# Density and volume per atom of crystals of space group P-3m1

We calculated the density and volume per atom of 10 crystals of space group P-3m1 with PBE, using VASP 6.6.1, and collected the results in the table below. The mean atomic mass is set by the formula alone, not by the calculations.

| crystal | mean atomic mass (u) | density (g/cm³) | volume per atom (Å³) |
|---|---|---|---|
| ScB2N3 | 18 | 4.07 | 7.4 |
| ZrTi2N3 | 38 | 6.06 | 10.4 |
| Sc2HfO3 | 53 | 7.67 | 11.4 |
| ScTi2O2 | 35 | 4.78 | 12.0 |
| Al5TeO4 | 33 | 3.91 | 13.9 |
| Ni2S3 | 43 | 4.51 | 15.7 |
| La2LuN3 | 82 | 8.11 | 16.9 |
| Ti3Sb2Se3 | 78 | 5.59 | 23.2 |
| K3ErC2 | 51 | 2.84 | 30.0 |
| Cs2BaOs2 | 157 | 5.83 | 44.7 |

Cs2BaOs2 has the largest volume per atom in the table, at 44.7 Å³. ScB2N3 has the smallest volume per atom, at 7.4 Å³. As a rule, a larger volume per atom comes with a higher mean atomic mass here, with some exceptions. Compare Al5TeO4 and ZrTi2N3. The volume per atom is 13.9 Å³ for Al5TeO4 and 10.4 Å³ for ZrTi2N3, so Al5TeO4 has the larger volume per atom. Still, its mean atomic mass of 33 u is lower than the 38 u of ZrTi2N3.